Crystals of space group Amm2 that contain chlorine compared by mean nearest-neighbour distance and density

The table lists the mean nearest-neighbour distance and density of 9 crystals of space group Amm2 that contain chlorine, calculated with PET-OMAD-S in UPET 0.3.1. The formula alone fixes the mean atomic mass, so it is not a calculated result.

\begin{tabular}{lrrr}
\hline
crystal & mean nearest-neighbour distance (Å) & mean atomic mass (u) & density (g/cm³) \\
\hline
Li5PS4Cl2 & 2.217 & 22.07 & 2.0 \\
Li2BrCl & 2.561 & 32.31 & 2.7 \\
NaCuCl2 & 2.429 & 39.36 & 3.4 \\
Na2BrCl & 2.841 & 40.33 & 2.6 \\
Sr2Zr2P3Cl3 & 2.634 & 55.70 & 3.9 \\
Cu2BrCl & 2.498 & 60.61 & 5.9 \\
CdSnSbCl & 2.948 & 97.08 & 6.3 \\
SnPbSbCl & 2.999 & 120.78 & 6.9 \\
Au2BrCl & 2.743 & 127.32 & 10.2 \\
\hline
\end{tabular}

Crystals with a larger mean nearest-neighbour distance mostly have a higher mean atomic mass as well. Na2BrCl breaks the pattern relative to Cu2BrCl. Its mean nearest-neighbour distance is larger (2.841 Å against 2.498 Å), and still its mean atomic mass is lower (40.33 u against 60.61 u). Li5PS4Cl2 shows the smallest mean nearest-neighbour distance, 2.217 Å, and SnPbSbCl the largest, 2.999 Å.